### Change in volume per atom, maximum atomic spin moment and distance to the site's neighbours of point defects in crystals that contain silicon

Here we look at 8 point defects in crystals that contain silicon. Their change in volume per atom, maximum atomic spin moment and distance to the site's neighbours were calculated with PBEsol in the unnamed code and are given in the table.

| crystal | crystal structure | defect | change in volume (%) | max. spin moment of an atom (μB) | mean distance to neighbours (Å) |
|---|---|---|---|---|---|
| CdSiP2 | I-42d | Ti-doped, cell of 40 atoms | -0.461 | 1.13 | 2.44 |
| SiGe2C | P3m1 | Mn-doped, cell of 32 atoms | -0.019 | 3.29 | 2.17 |
| Co2Si | Pnma | Fe-doped, cell of 24 atoms | 0.012 | 0.23 | 2.49 |
| BaSi2 | Pnma | 3.12% Cl | -0.088 | 0.08 | 3.10 |
| MgCu2SiS4 | Pmn2_1 | Cl-doped, cell of 32 atoms | 1.599 | 0.25 | 2.49 |
| ZrSiO4 | I4_1/a | Sb-doped, cell of 48 atoms | 2.903 | 0.17 | 1.97 |
| ZnSiN2 | Pna2_1 | Sb-doped, cell of 32 atoms | 4.060 | 0.17 | 2.06 |
| SiO2 | P4_12_12 | 12.5% C | 9.845 | 1.00 | 1.81 |

On the whole, the distance to the site's neighbours goes down as the change in volume per atom goes up: where the change in volume per atom is larger, the distance to the site's neighbours tends to be smaller. Cl-doped MgCu2SiS4 and Mn-doped SiGe2C go against this. Although Cl-doped MgCu2SiS4 has the larger change in volume per atom of the two, 1.599 % against -0.019 %, its distance to the site's neighbours is larger, 2.49 Å against 2.17 Å. BaSi2 with 3.12% Cl has the largest distance to the site's neighbours here, 3.10 Å, while SiO2 with 12.5% C has the smallest distance to the site's neighbours, 1.81 Å.